**Maximum shift of a host atom and gap between filled and empty levels across point defects in crystals that contain tin**

The numbers below are calculated, not measured. They give maximum shift of a host atom and gap between filled and empty levels for 14 point defects in crystals that contain tin, from r2SCAN+D3(BJ) runs in the unnamed plane-wave code.

| crystal | crystal structure | defect | max. shift of a host atom (Å) | gap between filled and empty levels (eV) |
|---|---|---|---|---|
| In2SnTe | I-42d | In vacancy, cell of 31 atoms | 0.825 | 0.00 |
| TiSnS4 | P-3m1 | Ti vacancy, cell of 23 atoms | 0.803 | 1.26 |
| Ba2ZrSnO6 | P4/mmm | Sn interstitial, cell of 31 atoms | 0.783 | 0.58 |
| Ti2Sn3Se2S8 | P3m1 | S vacancy (site 2 of 8), cell of 44 atoms | 0.680 | 0.19 |
| PtSnSe2S2 | P3m1 | O interstitial, cell of 25 atoms | 0.456 | 0.62 |
| CdSnAs2 | P-4m2 | Sn vacancy, cell of 31 atoms | 0.452 | 0.00 |
| Si3SnO8 | C2/m | O vacancy (next to 2 Si and 1 Sn), cell of 47 atoms | 0.439 | 3.97 |
| Sn2O3 | C2/m | Sn vacancy (3-fold site), cell of 29 atoms | 0.393 | 0.00 |
| SiGe3Sn2N8 | R3m | H interstitial, cell of 29 atoms | 0.364 | 0.00 |
| ZrSnSe2S2 | P3m1 | Sn-on-Se antisite (next to 3 Sn), cell of 24 atoms | 0.122 | 0.00 |
| Sc2Au2GeSn | P-4m2 | Sc vacancy (site 1 of 2), cell of 23 atoms | 0.105 | 0.00 |
| SnPbO3 | Cmcm | Pb-on-Sn antisite, cell of 30 atoms | 0.098 | 2.06 |
| TiSnSeS3 | P3m1 | Se-on-S antisite (site 1 of 6), cell of 36 atoms | 0.069 | 0.06 |
| MgSnO2 | Pm | O vacancy (site 4 of 6), cell of 23 atoms | 0.046 | 0.98 |

Maximum shift of a host atom and gap between filled and empty levels don't seem related here. Neither one tells you much about the other. The 5 crystals that contain oxygen have a mean gap between filled and empty levels of 1.52 eV. The others average 0.24 eV.